For 9 crystals of space group Pm that contain sulfur, lattice parameter b, effective hole mass, mean nearest-neighbour distance and band gap were calculated with PBE+D3(BJ) in VASP and are given in the table.

\begin{tabular}{lrrrr}
\hline
crystal & b (Å) & hole mass (mₑ) & mean nearest-neighbour distance (Å) & band gap (eV) \\
\hline
Al3GaIn4Se5S3 & 3.8130 & 0.313 & 2.46 & 1.093 \\
Mo4Te3SeS4 & 3.2889 & 1.276 & 2.48 & 0.651 \\
WMo3Te2Se4S2 & 3.2990 & 1.460 & 2.50 & 0.709 \\
Mo4TeSe6S & 3.2889 & 1.068 & 2.51 & 0.594 \\
Ga2In6Se5S3 & 3.8956 & 0.194 & 2.52 & 0.561 \\
Mo4Te2Se5S & 3.3148 & 1.135 & 2.53 & 0.475 \\
Sb8Se3S9 & 3.8750 & 0.910 & 2.57 & 0.989 \\
Bi2Sb6Te6SeS5 & 4.1137 & 0.262 & 2.87 & 0.536 \\
Bi2Sb6Te6Se5S & 4.1627 & 0.154 & 2.92 & 0.334 \\
\hline
\end{tabular}

At the top of the range in band gap stood Al3GaIn4Se5S3 with 1.093 eV, and at the bottom Bi2Sb6Te6Se5S with 0.334 eV. Where the mean nearest-neighbour distance was larger, the band gap was mostly smaller. Against this tendency, Sb8Se3S9 had a larger mean nearest-neighbour distance than Mo4TeSe6S (2.57 Å and 2.51 Å) but a larger band gap (0.989 eV and 0.594 eV). The 6 crystals that contain tellurium had a mean band gap of 0.550 eV, the others one of 0.881 eV.